### Films with (311) faces compared by work function and mean nearest-neighbour distance

The following 10 films with (311) faces were calculated with r2SCAN, using VASP. For each crystal the table shows the work function and mean nearest-neighbour distance.

```
crystal,crystal structure,film,work function (eV),mean nearest-neighbour distance (Å)
Pt(311),fcc,7.1 Å,5.71,2.6720
Ag3Pt(311),–,"10 Å, Pt at the surface",5.43,2.7414
Cu3Pt(311),Cu3Au type,6.6 Å,4.81,2.5105
Ag3Pd(311),–,"10 Å, Pd at the surface",4.77,2.7645
AlAg3(311),–,"10 Å, Al at the surface",4.37,2.6831
Mg2Si(311),antifluorite,5.7 Å,4.36,2.5221
Ag(311),–,"10 Å, Ag at the surface",4.13,2.8249
Ta(311),bcc,4.5 Å,3.85,2.6054
Mg(311),fcc,8.1 Å,3.69,3.0681
SrB6(311),Pm-3m,3.8 Å,3.66,1.8046
```

For this set of crystals, the work function does not follow the mean nearest-neighbour distance in any obvious way.